For 8 crystals that contain mercury, we calculated the elastic constant C12 and transverse speed of sound with PBEsol, using Quantum ESPRESSO, and the results are collected in the table below.

| crystal | structure | C12 (GPa) | transverse speed of sound (km/s) |
|---|---|---|---|
| Ga2Hg | antifluorite | 51 | 0.58 |
| NiHg3 | Cu3Au type | 93 | 0.96 |
| HgTe | zinc blende | 37 | 1.32 |
| Hg2SeS | P-4m2 | 35 | 1.34 |
| MgHgSe2 | P3m1 | 44 | 1.53 |
| ZnHgSe2 | P3m1 | 44 | 1.65 |
| Zn2HgSe2S | I-4m2 | 35 | 1.93 |
| Ti3Hg | Cu3Au type | 103 | 2.53 |

The mean elastic constant C12 is 40 GPa among the 4 crystals that contain selenium and 71 GPa among the rest. Within this table, the transverse speed of sound and the elastic constant C12 show no clear relation to each other.